**Crystals that contain arsenic and their computed band gaps**

Here we have 8 crystals that contain arsenic. Their band gaps were computed with mBJ, using VASP 6.6.1. The structures used here had already been relaxed with PBE. The formula alone gives the mean atomic mass, so that column does not depend on the calculations.

| crystal | structure | band gap (eV) | mean atomic mass (u) |
|---|---|---|---|
| GaIn3As4 | Pm | 0.39 | 89.23 |
| GaIn2As3 | Imm2 | 0.52 | 87.35 |
| GaInAs2 | P-4m2 | 0.57 | 83.60 |
| AlInAs2 | R3m | 1.16 | 72.91 |
| Ga2In3As2P3 | Cm | 1.17 | 72.67 |
| Al3InAs4 | Pm | 1.79 | 61.93 |
| B4SbAsP2 | R3m | 0.78 | 37.73 |
| KCa4AsO3 | P-6m2 | 3.08 | 35.81 |

Of all entries, KCa4AsO3 has the largest band gap, at 3.08 eV, and GaIn3As4 the smallest, at 0.39 eV. The band gap and the mean atomic mass tend to move in opposite directions: where the band gap is larger, the mean atomic mass is mostly lower. Look at Ga2In3As2P3 and B4SbAsP2 to see that the rule is not strict: Ga2In3As2P3 has a larger band gap (1.17 eV against 0.78 eV), but a higher mean atomic mass (72.67 u against 37.73 u). Taking the 4 crystals that contain gallium on their own gives a mean band gap of 0.66 eV, against 1.70 eV for the others.